**Maximum shift of a host atom, density of states near the Fermi level and defect formation energy for a set of point defects in crystals that contain niobium**

The maximum shift of a host atom, density of states near the Fermi level and defect formation energy in the following table were computed in the unnamed plane-wave code with PBE, for 10 point defects in crystals that contain niobium.

| crystal | crystal structure | defect | max. shift of a host atom (Å) | DOS within 0.4 eV of the Fermi level (states/eV per atom) | defect formation energy (eV) |
|---|---|---|---|---|---|
| TiNbCo4 | F-43m | Nb vacancy, cell of 23 atoms | 0.35 | 1.4 | 2.6 |
| LiZrNbCu | Pmm2 | Nb-on-Li antisite (next to 2 Cu, 2 Li, 6 Nb and 1 Zr), cell of 32 atoms | 0.27 | 0.9 | 0.3 |
| Nb2CN | Pmm2 | Nb vacancy (next to 2 C and 4 N), cell of 31 atoms | 0.17 | 0.5 | 3.9 |
| ScNbSi2 | Pmc2_1 | Si vacancy (next to 3 Nb, 4 Sc and 2 Si), cell of 31 atoms | 0.15 | 0.5 | 2.5 |
| Nb5C2N3 | Cm | C interstitial, cell of 31 atoms | 0.15 | 0.3 | 1.9 |
| TiNbAl6 | Cmmm | Al vacancy (site 2 of 3), cell of 47 atoms | 0.15 | 0.4 | 2.6 |
| YNbBe2Si2 | P-3m1 | Be vacancy, cell of 23 atoms | 0.14 | 0.3 | 0.7 |
| Ta3Nb2C5 | R-3m | Nb vacancy, cell of 39 atoms | 0.08 | 0.3 | 4.3 |
| HfNbCN | R3m | N vacancy, cell of 27 atoms | 0.08 | 0.4 | 2.0 |
| Nb4AsP3 | C2 | As vacancy, cell of 31 atoms | 0.06 | 0.4 | 3.6 |

Of all the crystals here, the Nb vacancy in TiNbCo4 has the largest maximum shift of a host atom (0.35 Å), while the As vacancy in Nb4AsP3 has the smallest (0.06 Å). There is a general tendency for the maximum shift of a host atom and the density of states near the Fermi level to rise together, though not in every case.

Compare the C interstitial in Nb5C2N3 and the N vacancy in HfNbCN: the maximum shift of a host atom is larger for the C interstitial in Nb5C2N3 (0.15 Å, against 0.08 Å), but the density of states near the Fermi level is lower (0.3 states/eV per atom, against 0.4 states/eV per atom). The Be vacancy in YNbBe2Si2 and the As vacancy in Nb4AsP3 go against the tendency as well: the Be vacancy in YNbBe2Si2 has the larger maximum shift of a host atom (0.14 Å against 0.06 Å), yet its density of states near the Fermi level of 0.3 states/eV per atom is lower than the 0.4 states/eV per atom of the As vacancy in Nb4AsP3. The defect energies assume neutral defects, with atoms exchanged with the pure elements.